**Computed band gap, effective electron mass and refractive index for crystals that contain silicon**

The following table presents calculated values of the band gap, effective electron mass and refractive index for 7 crystals that contain silicon. The calculations were performed in the unnamed code with r2SCAN+D3(BJ). Prior to these calculations, the crystal structures were relaxed with r2SCAN.

| crystal | band gap (eV) | electron mass (mₑ) | long-wavelength refractive index |
|---|---|---|---|
| SiGe3N4O2 (P1) | 3.91 | 0.372 | 1.9 |
| GaCuSiSe4 (I-4) | 1.88 | 0.220 | 2.7 |
| GaAgSiSe4 (I-4) | 2.13 | 0.218 | 2.6 |
| GaAuSiSe4 (I-4) | 1.50 | 0.172 | 2.8 |
| Si2GeSnO8 (P1) | 3.92 | 0.611 | 1.6 |
| SiGe2SnO8 (C2) | 3.66 | 0.532 | 1.7 |
| Si3SnO8 (C2) | 4.27 | 0.721 | 1.6 |

The refractive index does not vary monotonically along GaCuSiSe4 2.7, GaAgSiSe4 2.6, GaAuSiSe4 2.8, although only one element descends a group in this series. Crystals with a higher refractive index tend to have a smaller effective electron mass, although the relation is not strict. The tendency does not hold for GaCuSiSe4 and GaAgSiSe4. The refractive index is 2.7 for GaCuSiSe4 and 2.6 for GaAgSiSe4, but the effective electron mass of GaCuSiSe4, 0.220 mₑ, is larger than the 0.218 mₑ of GaAgSiSe4.